Below are minimum direct gap, formation energy and volume per atom of 10 crystals that contain nitrogen. They come from rev-vdW-DF2 calculations run in VASP 6.6.1. Unlike the other columns, the mean atomic mass follows from the formula and was not calculated.

| crystal | minimum direct gap (eV) | formation energy (eV/atom) | mean atomic mass (u) | volume per atom (Å³) |
|---|---|---|---|---|
| HgAsI2N (Amm2) | 1.24 | 0.182 | 109 | 31.99 |
| AgCNO (P2_1/m) | 3.23 | −0.291 | 37 | 14.95 |
| GaN5O14 (I-4) | 1.49 | −0.494 | 18 | 12.50 |
| B2SbN3 (C2/m) | 0.66 | −0.432 | 31 | 12.45 |
| B2PN (Pmm2) | 1.55 | −0.285 | 17 | 12.44 |
| AlB3PN3 (Imm2) | 2.17 | −0.843 | 17 | 11.37 |
| B3AsN2 (Cm) | 1.37 | −0.498 | 23 | 10.55 |
| Ga2InBN4 (P3m1) | 0.94 | −0.065 | 40 | 10.52 |
| AlB7N8 (Pmm2) | 2.65 | −1.087 | 13 | 9.44 |
| BN (NiAs type) | 5.16 | 0.397 | 12 | 5.42 |

As a tendency, a larger minimum direct gap goes with a lower mean atomic mass. The tendency does not hold for AgCNO and GaN5O14. AgCNO has a larger minimum direct gap (3.23 eV vs. 1.49 eV). Its mean atomic mass is nonetheless higher (37 u vs. 18 u). Of all entries, BN has the largest minimum direct gap (5.16 eV). B2SbN3 has the smallest (0.66 eV).